## Results for crystals that contain magnesium: effective electron mass and effective hole mass

The table below lists effective electron mass and effective hole mass for 13 crystals that contain magnesium, all calculated with GLLB-SC in GPAW 26.7.0. The geometries were taken as relaxed with PBEsol, a different method from the one used for these results. These results say nothing about whether each crystal can be made. A few of them exist only on paper.

\begin{tabular}{lrrr}
\hline
crystal & structure & electron mass (mₑ) & hole mass (mₑ) \\
\hline
Mg3CdH6F2 & Amm2 & 0.6 & 1.16 \\
MgZnO2 & Cm & 0.4 & 1.20 \\
Mg6P3BrCl2 & R32 & 0.4 & 0.80 \\
MgS & P6\_3mc & 0.3 & 0.93 \\
Mg6SeS5 & P31m & 0.3 & 0.79 \\
Mg4Te3Se & Cm & 0.3 & 0.58 \\
MgCdGe2P4 & I-4 & 0.3 & 0.32 \\
MgZn2S3 & I-4m2 & 0.2 & 0.54 \\
Mg3CdSe3S & R3m & 0.2 & 0.57 \\
MgTe & wurtzite & 0.2 & 0.55 \\
MgZn2SeS2 & P3m1 & 0.2 & 0.40 \\
Mg3Zn3Se2S4 & R3 & 0.2 & 0.46 \\
Mg3Zn2CdTe6 & P31m & 0.1 & 0.35 \\
\hline
\end{tabular}

In most cases a larger effective hole mass goes along with a larger effective electron mass. Mg3CdSe3S goes against this: its effective hole mass is larger than that of MgCdGe2P4 (0.57 mₑ against 0.32 mₑ), yet its effective electron mass is smaller (0.2 mₑ against 0.3 mₑ). For effective hole mass, the range runs from 0.32 mₑ for MgCdGe2P4 up to 1.20 mₑ for MgZnO2.